## The minimum direct gap, electronic permittivity and maximum zone-centre phonon frequency without LO shift of crystals of three elements from calculation

For 13 crystals of three elements, the table gives the minimum direct gap, electronic permittivity and maximum zone-centre phonon frequency without LO shift as calculated with r2SCAN in the unnamed code.

```
crystal                minimum direct gap (eV)  electronic relative permittivity  max. phonon at Γ, no LO shift (cm⁻¹)
HfPtSn (half-Heusler)                      2.2                            14.747                                   171
Al5GaAs6 (Pmm2)                            1.8                             8.678                                   388
Zn2SeS (P-4m2)                             2.2                             5.907                                   285
Y2Ti2O7 (Fd-3m)                            3.3                             5.376                                   785
TaBO4 (I4_1/amd)                           4.1                             4.782                                  1004
KYS2 (R-3m)                                3.4                             4.421                                   274
CdCN2 (R-3m)                               2.8                             4.143                                  2042
Cs2IBr (R-3m)                              4.5                             2.550                                    72
TiZnF6 (R-3)                               4.6                             2.543                                   656
SiC2N4 (Pn-3m)                             4.8                             2.473                                  2459
K2Na3Cl5 (I4/mmm)                          5.6                             2.333                                   238
NbGaF6 (R-3)                               3.6                             2.154                                   667
NaMgF3 (Pnma)                              8.0                             1.902                                   500
```

Where the minimum direct gap is larger, the electronic permittivity is mostly lower. TiZnF6 runs against this tendency: its minimum direct gap is larger than that of NbGaF6 (4.6 eV vs. 3.6 eV), but its electronic permittivity is higher (2.543 vs. 2.154).

The same holds for TaBO4 and CdCN2: although the minimum direct gap of TaBO4 (4.1 eV) is larger than that of CdCN2 (2.8 eV), the electronic permittivity of TaBO4 (4.782) is higher than that of CdCN2 (4.143). In the table, the highest electronic permittivity belongs to HfPtSn (14.747) and the lowest electronic permittivity to NaMgF3 (1.902). The mean electronic permittivity is 2.200 for the 3 crystals that contain fluorine and 5.541 for the others.